For 12 films with (010) faces we have calculated the electron affinity and minimum direct gap with vdW-DF-C09, and the runs were done in SIESTA. The results are tabulated below. These runs used structures relaxed previously with PBEsol.

```
crystal,crystal structure,film,electron affinity (eV),minimum direct gap (eV)
V2CdO6(010),C2/m,3.5 Å,5.154,2.518
AlInCu2O4(010),C2/m,6.1 Å,4.422,0.536
GaIn2As3(010),Cc,19.0 Å,4.359,0.522
AlB3PN3(010),Cm,7.0 Å,4.259,0.861
TaNbO5(010),Cm,7.7 Å,4.031,2.789
GaIn2AsP2(010),Imm2,12.3 Å,3.868,1.009
Ta2O5(010),Pmmn,6.5 Å,3.654,2.852
Bi4PClO4(010),C2/m,3.8 Å,3.350,0.985
LiHC2O2(010),P-1,9.4 Å,3.272,2.986
Li3Al2GaO6(010),C2/m,12.8 Å,2.589,3.487
Li4TaAlO6(010),Amm2,15.5 Å,2.030,3.410
KCSN(010),Pbcm,6.6 Å,1.609,4.365
```

The minimum direct gap is largest for KCSN(010) (4.365 eV) and smallest for GaIn2As3(010) (0.522 eV). Electron affinity and minimum direct gap broadly run against each other here: a larger electron affinity usually comes with a smaller minimum direct gap. V2CdO6(010) goes against this: its electron affinity is larger than that of AlB3PN3(010) (5.154 eV against 4.259 eV), yet its minimum direct gap is larger (2.518 eV against 0.861 eV). Mean minimum direct gap: 0.689 eV for the 3 crystals that contain indium, 2.695 eV for all the others.